# Maximum gap near the Fermi level, defect formation energy and maximum shift of a host atom of lithium interstitials

For 12 lithium interstitials, we calculated the maximum gap near the Fermi level, defect formation energy and maximum shift of a host atom with PBEsol in VASP, and the results are collected in the table below.

```
crystal    crystal structure                             defect  max. gap near the Fermi level (eV)  defect formation energy (eV)  max. shift of a host atom (Å)
TiO2                P4_2/mnm  Li interstitial, cell of 25 atoms                                2.09                        -1.205                            0.2
NaAgO                 I4/mmm  Li interstitial, cell of 37 atoms                                0.67                        -1.083                            3.1
BaTiO3                  P4mm  Li interstitial, cell of 31 atoms                                2.02                         0.618                            0.4
Ca4Sb2O               I4/mmm  Li interstitial, cell of 36 atoms                                0.83                         0.539                            0.2
Mg4ZnO5                 R-3m  Li interstitial, cell of 41 atoms                                3.19                         3.354                            0.3
ZrTiPb2O6               P4mm  Li interstitial, cell of 31 atoms                                2.11                        -0.224                            0.5
ZnSiAs2                I-42d  Li interstitial, cell of 33 atoms                                0.96                         0.405                            0.1
BaSnO3      cubic perovskite  Li interstitial, cell of 36 atoms                                0.92                         0.270                            0.4
ZrTi3O8                   Cm  Li interstitial, cell of 37 atoms                                2.54                        -1.635                            0.1
Li2WSnO6                  R3  Li interstitial, cell of 41 atoms                                2.72                        -0.996                            0.5
AlInAsP                 Pmm2  Li interstitial, cell of 33 atoms                                1.02                         0.211                            0.1
TiSnPb2O6               P4mm  Li interstitial, cell of 31 atoms                                2.04                         0.024                            0.6
```

For these crystals, knowing the maximum gap near the Fermi level gives little indication of the defect formation energy. Among the crystals listed, the highest defect formation energy is found for the Li interstitial in Mg4ZnO5, at 3.354 eV, while the Li interstitial in ZrTi3O8 has the lowest, at -1.635 eV. The defects are neutral, and their energies refer to atoms exchanged with the pure elements.